# Computed volume per atom and maximum zone-centre phonon frequency without LO shift for crystals that contain lithium

Using UPET at the PET-MAD-S 1.6 level, I obtained the volume per atom and maximum zone-centre phonon frequency without LO shift of 10 crystals that contain lithium, as listed below.

```
crystal	structure	volume per atom (Å³)	max. phonon at Γ, no LO shift (cm⁻¹)
BaLiF3	cubic perovskite	12.630	398.76
LiSbTe2	P-3m1	28.359	233.89
LiCSN	P6_3mc	20.504	2136.31
LiSbSe2	Cm	24.400	241.86
LiCu4Bi2P	P4/mmm	21.074	404.36
Li2NbSbO6	R-3	10.473	842.55
RbLiNb2Se6	R32	24.875	267.61
Li2AlInTe4	I-4	31.571	325.45
LiInBiCl	P-6m2	32.944	238.48
Li2Mg2CS	P4mm	15.958	529.67
```

The maximum zone-centre phonon frequency without LO shift is highest for LiCSN, with 2136.31 cm⁻¹, and lowest for LiSbTe2, with 233.89 cm⁻¹. Crystals with a larger volume per atom mostly have a lower maximum zone-centre phonon frequency without LO shift. One counterexample is LiCSN compared with BaLiF3. Its volume per atom is larger (20.504 Å³ versus 12.630 Å³), while its maximum zone-centre phonon frequency without LO shift is higher (2136.31 cm⁻¹ versus 398.76 cm⁻¹).